The table lists the band gaps of 14 crystals of space group R3, as calculated with HSE06@PBE in GPAW 26.7.0. Structural relaxation had been carried out separately, with PBE, prior to these calculations. The mean atomic mass is derived from the chemical formula rather than from the calculations.

```
crystal	band gap (eV)	mean atomic mass (u)
NaLiTa2S6	1.91	58.4
Li2ZrMoO6	4.46	29.7
LiTaNbAgO6	4.27	48.5
Cd2SiSnO6	2.25	46.8
Na2BiSbO6	2.90	47.3
Li2HfMoO6	4.31	38.4
Al3GaIn4S12	1.85	49.7
KLiTaNbO6	4.46	41.6
LiNbWO6	4.55	42.2
Ga3InS6	1.03	51.6
LiTaNbHO6	5.52	37.8
RbLiNb2O6	5.95	37.4
LuGaIn2O6	3.44	57.0
GaIn2BiS6	1.62	70.1
```

The band gap ranges from 1.03 eV for Ga3InS6 to 5.95 eV for RbLiNb2O6. In general, the band gap is smaller where the mean atomic mass is higher. Not all crystals follow this pattern. For NaLiTa2S6, the mean atomic mass is 58.4 u and thus higher than the 51.6 u of Ga3InS6, while the band gap of NaLiTa2S6 (1.91 eV) is larger than that of Ga3InS6 (1.03 eV). A mean band gap of 1.60 eV is found for the 4 crystals that contain sulfur. For the others, the mean is 4.21 eV.